# The lattice parameter a and density of crystals of space group P-4m2 that contain selenium

The table below lists the lattice parameter a and density of 8 crystals of space group P-4m2 that contain selenium, all calculated with PBEsol+U in Quantum ESPRESSO.

| crystal | a (Å) | density (g/cm³) |
|---|---|---|
| HgCdSe2 | 4.318 | 6.882 |
| ZnHgSe2 | 4.144 | 6.871 |
| Zn3HgSe4 | 4.061 | 6.185 |
| Zn3CdSe4 | 4.054 | 5.452 |
| MgZn3Se4 | 4.032 | 4.776 |
| Al3AuAs2Se2 | 4.010 | 5.191 |
| Al3CuAs2Se2 | 3.974 | 4.218 |
| Zn2SeS | 3.891 | 4.822 |

On the whole, the lattice parameter a follows the density, with crystals of higher density mostly showing a larger lattice parameter a. Comparing Al3AuAs2Se2 with MgZn3Se4 shows a departure from the tendency: Al3AuAs2Se2 has the higher density (5.191 g/cm³ versus 4.776 g/cm³) but the smaller lattice parameter a (4.010 Å versus 4.032 Å). Of the crystals listed, HgCdSe2 has the highest density (6.882 g/cm³), while the lowest density belongs to Al3CuAs2Se2 (4.218 g/cm³).